### Calculated mean nearest-neighbour distance, formation energy and density of crystals of space group P6_3/mmc that contain sulfur

The following data cover 11 crystals of space group P6_3/mmc that contain sulfur. Their mean nearest-neighbour distance, formation energy and density were calculated with PET-OMat-S, using UPET 0.3.1.

| crystal | mean nearest-neighbour distance (Å) | formation energy (eV/atom) | density (g/cm³) |
|---|---|---|---|
| Na2S | 2.8499 | -0.98 | 2.07 |
| BaHfS3 | 2.7287 | -1.79 | 5.31 |
| Hf2S | 2.6340 | -1.04 | 11.06 |
| BaTiS3 | 2.6312 | -1.66 | 4.00 |
| BaPtS3 | 2.5976 | -0.98 | 5.82 |
| TaSnS2 | 2.5821 | -0.87 | 7.04 |
| SrNiS3 | 2.4604 | -0.85 | 3.96 |
| Nb2BS | 2.3609 | -0.86 | 6.62 |
| LiTaS2 | 2.3278 | -1.06 | 5.56 |
| AlCuS2 | 2.2156 | -0.72 | 3.40 |
| CuS | 2.2000 | -0.20 | 4.64 |

On the whole, a higher formation energy goes with a smaller mean nearest-neighbour distance. The tendency does not hold for Na2S and BaTiS3. Here the crystal with the higher formation energy, Na2S (-0.98 eV/atom against -1.66 eV/atom), has the larger mean nearest-neighbour distance (2.8499 Å against 2.6312 Å). TaSnS2 and LiTaS2 likewise break the trend. The formation energy of TaSnS2 is higher, at -0.87 eV/atom compared with -1.06 eV/atom, whereas its mean nearest-neighbour distance is larger: 2.5821 Å against 2.3278 Å for LiTaS2. Taking the 3 crystals that contain barium separately gives a mean formation energy of -1.48 eV/atom, while the remaining crystals average -0.82 eV/atom.